## Crystals that contain aluminium compared by estimated Vickers hardness, Debye temperature and formation energy

Listed below are 18 crystals that contain aluminium together with their estimated Vickers hardness, Debye temperature and formation energy, as calculated in UPET at the PET-MAD-S 1.6 level.

| crystal | estimated Vickers hardness (GPa) | elastic Debye temperature (K) | formation energy (eV/atom) |
|---|---|---|---|
| Al2PN (P-4m2) | 10.23 | 667.5 | -0.9216 |
| Al2Ga4In2As5N3 (Pm) | 6.95 | 364.0 | -0.3088 |
| Al2SbAs (R3m) | 4.82 | 316.1 | -0.3961 |
| AlIn6P7 (R3m) | 4.81 | 304.7 | -0.4116 |
| Al6InAs6P (Imm2) | 5.83 | 366.5 | -0.5881 |
| Al2Ga3In3Sb8 (Cm) | 3.60 | 224.5 | -0.2256 |
| AlGa5As3P3 (Pm) | 6.65 | 373.3 | -0.5039 |
| Al4As3P (Pmm2) | 6.30 | 412.5 | -0.6424 |
| Al2B4AsP5 (Pmm2) | 13.54 | 723.5 | -0.3052 |
| Al3GaInN5 (R3m) | 15.33 | 672.6 | -1.0635 |
| AlB6P7 (R3m) | 17.83 | 900.3 | -0.4060 |
| Al5InSb2As4 (Pm) | 4.82 | 307.5 | -0.4249 |
| AlGa3Sb3P (Cm) | 4.90 | 284.2 | -0.2742 |
| Al2GaIn5Sb8 (Imm2) | 3.33 | 211.7 | -0.2303 |
| Al2GaInSb4 (P-4m2) | 3.74 | 237.9 | -0.2390 |
| Al7Ga2As6P3 (Cm) | 6.34 | 400.2 | -0.6049 |
| Al4Ga2AsN5 (Cm) | 15.23 | 683.5 | -1.0109 |
| Al2GaSbAs2 (I-4m2) | 5.27 | 319.6 | -0.4106 |

- The formation energy ranges from -1.0635 eV/atom for Al3GaInN5 up to -0.2256 eV/atom for Al2Ga3In3Sb8.
- There is a tendency, rather than a strict rule, for a higher Debye temperature to accompany a lower formation energy.
- The trend does not hold for Al2B4AsP5 and Al6InAs6P. Although the Debye temperature of Al2B4AsP5 is higher (723.5 K against 366.5 K), its formation energy of -0.3052 eV/atom is higher than the -0.5881 eV/atom of Al6InAs6P.
- The tendency fails too for AlB6P7 relative to Al7Ga2As6P3. The Debye temperature of AlB6P7 is higher (900.3 K and 400.2 K respectively), but its formation energy is higher (-0.4060 eV/atom and -0.6049 eV/atom respectively).
- The mean formation energy is -0.8262 eV/atom among the 4 crystals that contain nitrogen and -0.4045 eV/atom among those that do not.